The table lists the mean nearest-neighbour distance, density and minimum direct gap of 8 crystals that contain silicon, which we calculate with LAK in VASP. The column of mean atomic masses needs no calculation, since the formula fixes it.

| crystal | mean atomic mass (u) | mean nearest-neighbour distance (Å) | density (g/cm³) | minimum direct gap (eV) |
|---|---|---|---|---|
| SiPbP2 (I-42d) | 74.31 | 2.45 | 5.15 | 0.764 |
| Si3PbC4 (P3m1) | 42.44 | 1.92 | 5.68 | 1.205 |
| Cd4SiSnO8 (F-43m) | 51.74 | 1.95 | 6.48 | 1.217 |
| Ti2SiGeO8 (C2/m) | 27.04 | 1.85 | 4.62 | 1.697 |
| MgSiN2 (R3m) | 20.10 | 1.78 | 3.07 | 2.423 |
| ZrSiO4 (P-42_1m) | 30.55 | 1.84 | 4.90 | 3.268 |
| HfSi3O8 (C2/m) | 32.56 | 1.81 | 6.05 | 4.296 |
| La2MgSiO6 (R-3) | 42.62 | 1.97 | 6.28 | 4.736 |

- The mean nearest-neighbour distance ranges from 1.78 Å for MgSiN2 to 2.45 Å for SiPbP2.
- The mean nearest-neighbour distance tends to rise with the mean atomic mass: where the mean atomic mass is higher, the mean nearest-neighbour distance is mostly larger too.
- The tendency does not hold for HfSi3O8 and Ti2SiGeO8. Although HfSi3O8 has the higher mean atomic mass of the two, 32.56 u against 27.04 u, its mean nearest-neighbour distance of 1.81 Å is smaller than the 1.85 Å of Ti2SiGeO8.